The table below collects the densities of states near the Fermi level for 10 crystals of space group I4/mmm, computed with PW91 in SIESTA. For the structures, we used ones already relaxed with PBEsol, a separate method from the one used here. Unlike the other columns, the mean atomic mass follows from the formula alone.

| crystal | DOS within 0.2 eV of the Fermi level (states/eV per atom) | mean atomic mass (u) |
|---|---|---|
| AuPd3 | 1.40 | 129.1 |
| Hf4N3 | 0.43 | 108.0 |
| TaGa3 | 0.19 | 97.5 |
| LaNi2Ge2 | 0.78 | 80.3 |
| CsFe2As2 | 0.77 | 78.9 |
| CoPt2Si6 | 0.17 | 68.6 |
| KNi2Se2 | 1.12 | 62.9 |
| Al5Cd2 | 0.37 | 51.4 |
| CoPd2Si6 | 0.23 | 48.9 |
| Ti4CdP4S | 0.77 | 46.0 |

There is no obvious connection in this table between the mean atomic mass of a crystal and its density of states near the Fermi level. Of all the crystals here, AuPd3 gives the highest density of states near the Fermi level, 1.40 states/eV per atom, and CoPt2Si6 the lowest density of states near the Fermi level, 0.17 states/eV per atom.